Table 1 gives calculated values of densities of states near the Fermi level for 7 crystals of three elements. The calculations used r2SCAN+rVV10+SOC and were run in the unnamed plane-wave code. The geometries used here come from an earlier relaxation with rVV10. The column of mean atomic masses is derived from the formulas, not from the calculations.

```
crystal         mean atomic mass (u)  DOS within 0.2 eV of the Fermi level (states/eV per atom)
Si4GeC3 (P3m1)                  27.6                                                       0.19
B2TeC (R3m)                     40.3                                                       0.20
WSnS4 (P3m1)                    71.8                                                       0.24
GeSn4C3 (P3m1)                  72.9                                                       0.23
WSnSe4 (P3m1)                  103.1                                                       0.28
GePb4C3 (P3m1)                 117.2                                                       0.28
WSnTe4 (P3m1)                  135.5                                                       0.61
```

At 0.61 states/eV per atom, the density of states near the Fermi level of WSnTe4 is the highest in the set. At 0.19 states/eV per atom, that of Si4GeC3 is the lowest. Crystals with a higher mean atomic mass tend to have a higher density of states near the Fermi level. One exception concerns GeSn4C3 and WSnS4. Of the two, GeSn4C3 has the higher mean atomic mass, at 72.9 u compared with 71.8 u. Its density of states near the Fermi level of 0.23 states/eV per atom is nevertheless lower than the 0.24 states/eV per atom found for WSnS4. In the series WSnS4 0.24 states/eV per atom, WSnSe4 0.28 states/eV per atom, WSnTe4 0.61 states/eV per atom, one element moves down a group while the rest stays fixed. The density of states near the Fermi level rises at every step.